Germanium vacancies in crystals that contain nitrogen: calculated defect formation energy, maximum shift of a host atom and outward shift of the neighbours

For 6 germanium vacancies in crystals that contain nitrogen I calculated the defect formation energy, maximum shift of a host atom and outward shift of the neighbours with PET-OMat-S+D3(BJ), using UPET. The results are in the table.

```
crystal   crystal structure                                      defect  defect formation energy (eV)  max. shift of a host atom (Å)  mean outward shift of neighbours (Å)
SiGeSnN4                 Cm  Ge vacancy (6-fold site), cell of 27 atoms                           6.3                           0.27                                  0.08
Si2GeN4                Imma                Ge vacancy, cell of 27 atoms                           6.9                           0.09                                  0.08
Ge2SiN4               I-42d                Ge vacancy, cell of 27 atoms                           8.2                           0.13                                  0.05
Si3Ge3N8                 Pm  Ge vacancy (site 3 of 3), cell of 27 atoms                           9.0                           0.13                                 −0.01
Ge3N4                P6_3/m                Ge vacancy, cell of 27 atoms                           9.2                           0.22                                  0.00
SiGe5N8                  Cc  Ge vacancy (site 3 of 5), cell of 27 atoms                           9.2                           0.27                                  0.05
```

Crystals with a larger outward shift of the neighbours mostly had a lower defect formation energy. One exception was the Ge vacancy in SiGe5N8: its outward shift of the neighbours was larger than that of the Ge vacancy in Si3Ge3N8 (0.05 Å against −0.01 Å), yet its defect formation energy was higher (9.2 eV against 9.0 eV). The energies refer to neutral defects, with the pure elements as the source and sink of atoms.